For 8 crystals that contain manganese, the net spin moment per atom and volume per atom were calculated in VASP 6.6.1 at the PBE+U level and are listed below.

| crystal | net moment per atom (μB) | volume per atom (Å³) |
|---|---|---|
| CaMn4Co3O12 (Im-3) | 1.050 | 10.2 |
| LiMnCuF6 (P4_2nm) | 0.333 | 11.4 |
| MnCo4O5 (P3m1) | 0.200 | 12.6 |
| MnRuPb2O6 (I4/m) | 0.151 | 12.8 |
| Mn4Co3O6F6 (I-43m) | 0.368 | 14.1 |
| Ca4Mn6WO16 (Fmm2) | 0.000 | 16.2 |
| K4MnCuF8 (P4/mmm) | 0.424 | 16.7 |
| SrMn2Sb2O7 (R32) | 0.667 | 18.2 |

The largest volume per atom in the table belongs to SrMn2Sb2O7 (18.2 Å³), the smallest to CaMn4Co3O12 (10.2 Å³). There is no evident trend linking net spin moment per atom to volume per atom in the data below. For the 3 entries that contain cobalt, the mean volume per atom comes to 12.3 Å³. For the rest it is 15.1 Å³.